### A computational survey of maximum gap near the Fermi level and substitution energy in point defects in crystals that contain sulfur

Using VASP at the r2SCAN+D3(BJ) level, I obtained the maximum gap near the Fermi level and substitution energy for 13 point defects in crystals that contain sulfur, as tabulated below.

```
crystal     crystal structure                      defect  max. gap near the Fermi level (eV)  substitution energy (eV)
Sb2S3                    Pnma  Br-doped, cell of 40 atoms                               1.143                     0.254
SiS2                   P2_1/c  In-doped, cell of 36 atoms                               3.218                     2.045
SnS2                     R-3m  Hf-doped, cell of 36 atoms                               1.117                    −3.363
HfSnS4                   P3m1  In-doped, cell of 24 atoms                               1.321                     4.986
W4Se7S                     Pm   I-doped, cell of 24 atoms                               0.825                     2.039
TiS3                   P2_1/m  Te-doped, cell of 32 atoms                               0.540                     0.953
Mo3TeSeS4                  Cm   P-doped, cell of 45 atoms                               0.795                     1.694
Sn4Se7S                  P3m1  Sb-doped, cell of 36 atoms                               0.232                     1.919
SnSeS                    P3m1  As-doped, cell of 27 atoms                               0.721                     1.911
W2Te2SeS                 P3m1  Cl-doped, cell of 24 atoms                               0.251                     1.371
ZrHf2Se4S2                 Cm  As-doped, cell of 27 atoms                               0.714                     2.409
TiS2                CdI2 type  Br-doped, cell of 27 atoms                               0.391                    −0.311
As2S3                  P2_1/c  Br-doped, cell of 40 atoms                               1.312                     0.802
```

- I find the highest substitution energy for In-doped HfSnS4 and the lowest for Hf-doped SnS2, at 4.986 eV and −3.363 eV respectively.
- The substitution energy does not follow the maximum gap near the Fermi level in any clear way here.
- I find a similar maximum gap near the Fermi level for In-doped HfSnS4 and Br-doped As2S3, 1.321 eV against 1.312 eV, while the substitution energy separates them clearly, 4.986 eV against 0.802 eV.

All defects are neutral, and their energies refer to atoms exchanged with the pure elements.